VASP 6.6.1 calculations at the LAK level were carried out for 11 crystals that contain nitrogen, and the resulting effective hole mass, band gap and volume per atom are tabulated below.

| crystal | structure | hole mass (mₑ) | band gap (eV) | volume per atom (Å³) |
|---|---|---|---|---|
| ScAl3N4 | Cm | 2.820 | 4.2 | 11.49 |
| YAlN2 | R3m | 2.586 | 2.5 | 14.48 |
| YGaN2 | P-4m2 | 1.504 | 1.1 | 15.06 |
| ScInN2 | P-4m2 | 1.171 | 1.8 | 15.53 |
| Y6ScInN8 | R-3m | 0.742 | 1.0 | 14.36 |
| YSc2InN4 | P2/m | 0.478 | 1.4 | 12.87 |
| Y2Sc2InN5 | R-3m | 0.456 | 1.2 | 13.27 |
| Al4PN3 | Pm-3m | 0.446 | 1.4 | 10.37 |
| AlBAsN | R3m | 0.303 | 1.0 | 12.62 |
| Ca2AuN | Heusler | 0.287 | 0.6 | 19.50 |
| GaInN2 | P-4m2 | 0.232 | 0.8 | 13.89 |

Among the crystals listed, ScAl3N4 has the largest effective hole mass, at 2.820 mₑ, and GaInN2 the smallest, at 0.232 mₑ. Where the band gap is larger, the effective hole mass is, as a rule, larger too. An exception is formed by Al4PN3 and Y6ScInN8: the band gap of Al4PN3 (1.4 eV) is larger than that of Y6ScInN8 (1.0 eV), yet its effective hole mass (0.446 mₑ) is smaller than that of Y6ScInN8 (0.742 mₑ). The mean effective hole mass amounts to 1.539 mₑ among the 4 crystals that contain aluminium and to 0.696 mₑ among the rest.